## Calculated minimum direct gaps of crystals that contain magnesium

Ran 17 crystals that contain magnesium in GPAW with PBEsol. The table lists the resulting minimum direct gaps. Relaxation was done separately, with LDA. Mean atomic mass here is a formula value, not an output of the runs.

| crystal | structure | mean atomic mass (u) | minimum direct gap (eV) |
|---|---|---|---|
| CaMgSi2O6 | C2/c | 21.7 | 5.323 |
| MgSiO3 | C2/m | 20.1 | 5.050 |
| Mg2HfGeO6 | R3 | 39.6 | 4.271 |
| Mg5ZnO6 | P-3m1 | 23.6 | 3.707 |
| Mg2ZnO3 | P-3m1 | 27.0 | 3.317 |
| Mg3SeS2 | P-3m1 | 36.0 | 2.918 |
| Mg2SeS | P3m1 | 39.9 | 2.724 |
| MgZn3Be2Se6 | P31m | 59.4 | 2.190 |
| Mg6ZnCdO8 | Cmmm | 28.2 | 1.972 |
| MgZnO2 | Cm | 30.4 | 1.934 |
| MgZnO2 | P3m1 | 30.4 | 1.743 |
| MgPbS2 | R3m | 73.9 | 1.625 |
| MgSn2O4 | Imma | 46.5 | 1.451 |
| MgSn2O4 | C2/m | 46.5 | 0.988 |
| MgZn2CdO4 | Pm | 41.4 | 0.685 |
| MgZn2CdO4 | P3m1 | 41.4 | 0.555 |
| Mg6ZnCdSe8 | Cmmm | 59.7 | 0.289 |

Largest value of minimum direct gap is for CaMgSi2O6 (5.323 eV). Smallest is for Mg6ZnCdSe8 (0.289 eV). Where the minimum direct gap is larger, the mean atomic mass is mostly lower. Compare Mg2HfGeO6 and Mg6ZnCdO8. Mg2HfGeO6 has the larger minimum direct gap, 4.271 eV against 1.972 eV. But its mean atomic mass is higher, 39.6 u against 28.2 u. Same for MgPbS2 and MgZn2CdO4 (P3m1). MgPbS2 has the larger minimum direct gap, 1.625 eV against 0.555 eV. Its mean atomic mass of 73.9 u is still higher than the 41.4 u of MgZn2CdO4 (P3m1). Mean minimum direct gap for the 4 crystals that contain cadmium: 0.875 eV. For the rest: 2.865 eV.